Computed band gaps of crystals of space group P2/c

The table lists the band gaps of 9 crystals of space group P2/c, calculated with PBE in Quantum ESPRESSO. We relax all structures with PBEsol before these calculations. The mean atomic mass column reflects the formula of each crystal, not a computed value.

| crystal | band gap (eV) | mean atomic mass (u) |
|---|---|---|
| HfNiSi4 | 0.000 | 58.3 |
| TiTaSi4 | 0.000 | 56.9 |
| Ti2SiGe3 | 0.000 | 57.0 |
| ZrTiO4 | 2.843 | 33.8 |
| LaNbO4 | 3.421 | 49.3 |
| YNbO4 | 3.437 | 41.0 |
| HfGeO4 | 3.539 | 52.5 |
| ScNbO4 | 3.577 | 33.6 |
| ScTaO4 | 4.176 | 48.3 |

The band gap and the mean atomic mass mostly move in opposite directions across the table. The trend fails for HfGeO4 against ZrTiO4: HfGeO4 leads in band gap (3.539 eV against 2.843 eV), but its mean atomic mass is higher (52.5 u against 33.8 u). Crystals that contain oxygen, 6 in all, average 3.499 eV in band gap, against 0.000 eV for the remainder. Moving one element down its group, the band gap falls at each step: ScNbO4 3.577 eV, YNbO4 3.437 eV, LaNbO4 3.421 eV.

PBE usually gives band gaps smaller than the measured values.